Calculated Fermi velocity and density of states near the Fermi level for crystals with the fcc structure

Here are 6 crystals with the fcc structure. For each one the table gives the Fermi velocity and density of states near the Fermi level. These are calculated values, from rSCAN runs in Quantum ESPRESSO 7.5. The calculations used structures already relaxed with a different method, PBEsol.

\begin{tabular}{lrr}
\hline
crystal & mean Fermi velocity (×10⁵ m/s) & DOS within 0.2 eV of the Fermi level (states/eV per atom) \\
\hline
Pt & 4.4 & 1.704 \\
Co & 5.3 & 0.701 \\
Ni & 3.3 & 1.386 \\
Ru & 7.2 & 1.014 \\
W & 5.0 & 1.251 \\
Pd & 3.0 & 2.017 \\
\hline
\end{tabular}

Compare the density of states near the Fermi level with the Fermi velocity. In most cases the crystal whose density of states near the Fermi level is higher has the lower Fermi velocity. Pt and Ni break the pattern. With 1.704 states/eV per atom against 1.386 states/eV per atom, Pt has the higher density of states near the Fermi level. Its Fermi velocity of 4.4 ×10⁵ m/s is higher than the 3.3 ×10⁵ m/s of Ni. The density of states near the Fermi level ranges from 0.701 states/eV per atom for Co to 2.017 states/eV per atom for Pd.